# A table of Young's modulus, density, volume per atom and formation energy for crystals of space group Cc

The table below lists the Young's modulus, density, volume per atom and formation energy of 15 crystals of space group Cc, all calculated with PET-MAD-S 1.6 in UPET.

| crystal | Young's modulus (GPa) | density (g/cm³) | volume per atom (Å³) | formation energy (eV/atom) |
|---|---|---|---|---|
| CuPdIr2B2 | 210 | 13.24 | 12.038 | -0.30 |
| PdPtSi2 | 187 | 9.96 | 14.912 | -0.62 |
| Nb4AsP3 | 242 | 6.84 | 16.380 | -1.02 |
| Ge2SnC3 | 301 | 6.27 | 13.242 | 0.51 |
| AlGa2Cd3Bi3Te3 | 49 | 6.22 | 33.680 | -0.29 |
| Cu3I2Br | 37 | 5.66 | 25.623 | -0.34 |
| AlAuS3 | 68 | 5.20 | 20.455 | -0.53 |
| HfSi3Ge2N8 | 242 | 5.13 | 12.019 | -0.96 |
| Si2Ge3Sn | 100 | 4.62 | 23.552 | 0.04 |
| AlGaInAs2P | 94 | 4.59 | 23.680 | -0.49 |
| GaInTeS2 | 39 | 4.34 | 28.821 | -0.70 |
| BaSeS | 33 | 4.33 | 31.768 | -1.66 |
| Li2GeSe3 | 35 | 3.76 | 23.788 | -0.91 |
| Li2GeSe2S | 38 | 3.41 | 22.445 | -0.94 |
| Li2GeSeS2 | 40 | 2.97 | 21.407 | -1.00 |

A higher Young's modulus mostly comes with a smaller volume per atom in this table, though not in every case. Exceptions exist. For AlGa2Cd3Bi3Te3, the Young's modulus is 49 GPa and the volume per atom 33.680 Å³, for Li2GeSe3 they are 35 GPa and 23.788 Å³, so the Young's modulus of AlGa2Cd3Bi3Te3 is higher while its volume per atom is larger. The same happens with AlGaInAs2P and Li2GeSeS2: AlGaInAs2P has a higher Young's modulus than Li2GeSeS2 (94 GPa vs. 40 GPa) but a larger volume per atom (23.680 Å³ vs. 21.407 Å³). The highest Young's modulus in the table belongs to Ge2SnC3 (301 GPa). The lowest Young's modulus belongs to BaSeS (33 GPa). Whether every one of these crystals can be synthesised is not something these calculations answer, and a few are purely hypothetical.